# Crystals of space group P-6m2: calculated minimum direct gaps

This table gathers calculated values of minimum direct gaps for 7 crystals of space group P-6m2. The calculations used PBE and were run in CP2K. The geometries used here come from earlier relaxations with r2SCAN. The mean atomic mass is set by the formula, not by the calculations.

```
crystal    minimum direct gap (eV)  mean atomic mass (u)
KSrCO3F                      4.178                  29.4
Ca5ZnO6                      2.604                  30.1
Y2ScAlO6                     3.166                  34.6
Al2GaInS6                    0.213                  43.1
SiGe                         0.636                  50.4
AlGaIn2S6                    0.280                  51.9
Y2GaInS6                     0.314                  55.5
```

- As a general tendency, the minimum direct gap is smaller in crystals whose mean atomic mass is higher.
- Compare Y2GaInS6 and Al2GaInS6: the mean atomic mass is higher for Y2GaInS6 (55.5 u against 43.1 u), while the minimum direct gap of Y2GaInS6 is larger (0.314 eV against 0.213 eV).
- The minimum direct gap is largest for KSrCO3F (4.178 eV) and smallest for Al2GaInS6 (0.213 eV).